The values of net spin moment per atom and formation energy in this table are calculated, not measured. They come from PBE+U runs in VASP 6.6.1 for 14 crystals of space group Amm2. The column of mean atomic mass comes from the formula, not from the calculations.

```
crystal      net moment per atom (μB)  formation energy (eV/atom)  mean atomic mass (u)
LaGd3Cl4O4                       0.00                       -3.51                    68
CaNb5VO16                        0.00                       -2.94                    35
Ba3LaCr2O8                       0.07                       -2.92                    56
TaNbCr2O8                        0.00                       -2.83                    42
BaNb4V2O16                       0.00                       -2.81                    38
La3Co2PbO8                       0.00                       -2.66                    62
V5CrO9F3                         0.56                       -2.64                    28
V4Mn2O9F3                        0.72                       -2.52                    29
Fe6OF11                          0.06                       -2.51                    31
Rb4CoCu3F12                      0.10                       -2.42                    41
CaMn2SnO6                        0.72                       -2.10                    36
CaMn2PbO6                        0.60                       -2.02                    45
Gd5Ga2As                         4.75                       -0.66                   125
GdAlFe                           2.19                       -0.25                    80
```

Averaged over the 11 crystals that contain oxygen, the net spin moment per atom is 0.25 μB. Averaged over all others, it is 2.35 μB. Crystals with a larger net spin moment per atom mostly have a higher formation energy as well. The tendency has exceptions. Ba3LaCr2O8 has a larger net spin moment per atom than La3Co2PbO8, at 0.07 μB against 0.00 μB. Yet its formation energy is lower, at -2.92 eV/atom against -2.66 eV/atom. V5CrO9F3 too goes against the tendency when set beside Fe6OF11. It has the larger net spin moment per atom of the two, 0.56 μB compared with 0.06 μB for Fe6OF11. Its formation energy, -2.64 eV/atom, is lower than the -2.51 eV/atom found for Fe6OF11.